**Calculated maximum zone-centre phonon frequency without LO shift, volume per atom, Young's modulus and bulk modulus for crystals of space group C222**

The table lists the maximum zone-centre phonon frequency without LO shift, volume per atom, Young's modulus and bulk modulus of 11 crystals of space group C222, calculated with PET-OMat-S in UPET.

```
crystal	max. phonon at Γ, no LO shift (cm⁻¹)	volume per atom (Å³)	Young's modulus (GPa)	bulk modulus (GPa)
AgAuSn8	132.1	26.503	22.72	49
ZnPtSn8	151.4	25.606	40.33	46
Ga8AuSb	173.2	20.775	26.31	51
V2Zn5In	220.9	15.944	40.99	73
MgZnCd3Te4Se	245.7	33.240	39.22	38
TaW2Ge6	248.8	15.784	228.14	159
Mg3Te2Se	301.8	28.122	43.77	42
AlGa5As6	345.3	23.772	95.90	60
W2MoSi6	414.2	13.582	318.56	207
Nb2CrSi6	433.8	13.897	295.82	177
HfTi2NbO8	790.2	12.911	110.92	177
```

The highest bulk modulus belongs to W2MoSi6 with 207 GPa, the lowest bulk modulus to MgZnCd3Te4Se with 38 GPa. Crystals with larger volumes per atom mostly have lower bulk moduli.

AgAuSn8 and ZnPtSn8 go against this. AgAuSn8 has the larger volume per atom (26.503 Å³ against 25.606 Å³), yet its bulk modulus, 49 GPa, is higher than that of ZnPtSn8, 46 GPa. For V2Zn5In the volume per atom is 15.944 Å³, for TaW2Ge6 it is 15.784 Å³, almost the same. The bulk modulus, by contrast, is 73 GPa for V2Zn5In and 159 GPa for TaW2Ge6. Splitting the table by whether the crystals contain zinc gives a mean bulk modulus of 52 GPa for those 3 and 115 GPa for the others.